# Calculated density, formation energy, maximum zone-centre phonon frequency without LO shift and volume per atom for crystals of space group C2/m

We have now calculated the density, formation energy, maximum zone-centre phonon frequency without LO shift and volume per atom for 17 crystals of space group C2/m, using SevenNet-l3i5 in SevenNet 0.13.0, and the results are collected in the table.

```
crystal	density (g/cm³)	formation energy (eV/atom)	max. phonon at Γ, no LO shift (cm⁻¹)	volume per atom (Å³)
HfTi3O8	5.568	-3.132	762.9	11.186
HfTi2C3	7.787	-0.901	741.3	11.027
HfSn3O8	7.241	-2.103	735.0	12.662
AlGaCu2O4	5.544	-1.701	722.2	10.774
Al4CuSnO8	4.695	-2.159	648.8	10.564
Ta2Nb3C5	10.240	-0.573	640.2	11.362
KCu7O4	5.133	-0.539	613.6	14.773
YScN2	5.084	-1.793	591.7	13.217
Sc3In2N5	5.912	-1.033	546.3	12.205
Y4SbClO4	5.013	-2.901	494.4	19.107
K2AuF4	4.495	-1.989	416.6	18.533
MnFe6	8.566	-0.042	308.2	10.800
Ni4Pd	9.534	0.033	254.4	11.885
Ni3Pd2	10.073	0.033	247.1	12.822
Zr2Ta2ReW	13.082	-0.200	223.4	19.345
TaGa6W	10.477	-0.041	210.2	15.515
Cu5AuSn6	8.467	-0.037	200.6	20.052
```

Where the formation energy is higher, the density is usually higher too. The trend does not hold for KCu7O4 compared with HfSn3O8. With -0.539 eV/atom against -2.103 eV/atom, KCu7O4 has the higher formation energy, but its density of 5.133 g/cm³ is lower than that of HfSn3O8, which is 7.241 g/cm³.